Using r2SCAN+D3(BJ) in VASP 6.6.1, we calculated the substitution energy and distance to the site's neighbours of 9 niobium-doped crystals, and the results are listed below.

| crystal | crystal structure | defect | substitution energy (eV) | mean distance to neighbours (Å) |
|---|---|---|---|---|
| TiTe2 | CdI2 type | Nb-doped, cell of 27 atoms | 1.09 | 2.80 |
| PtSnSe2S2 | P3m1 | Nb-doped, cell of 24 atoms | −1.37 | 2.55 |
| GaSe | P-6m2 | Nb-doped, cell of 32 atoms | 2.00 | 2.53 |
| WMoSe2S2 | P-3m1 | Nb-doped, cell of 36 atoms | −1.07 | 2.50 |
| Mo4Se5S3 | P3m1 | Nb-doped, cell of 36 atoms | −0.70 | 2.50 |
| TaS2 | R-3m | Nb-doped, cell of 24 atoms | −0.03 | 2.48 |
| WSeS | P-6m2 | Nb-doped, cell of 24 atoms | −1.20 | 2.45 |
| TaWS4 | P-6m2 | Nb-doped, cell of 24 atoms | −0.05 | 2.45 |
| MoS2 | P6_3/mmc | Nb-doped, cell of 24 atoms | −0.63 | 2.43 |

At the top end of the substitution energy range sits Nb-doped GaSe with 2.00 eV, and at the bottom end sits Nb-doped PtSnSe2S2 with −1.37 eV. No clear pattern connects distance to the site's neighbours with substitution energy across the table.

Defects are treated as neutral, with energies taken relative to the pure elements as the source and sink of atoms.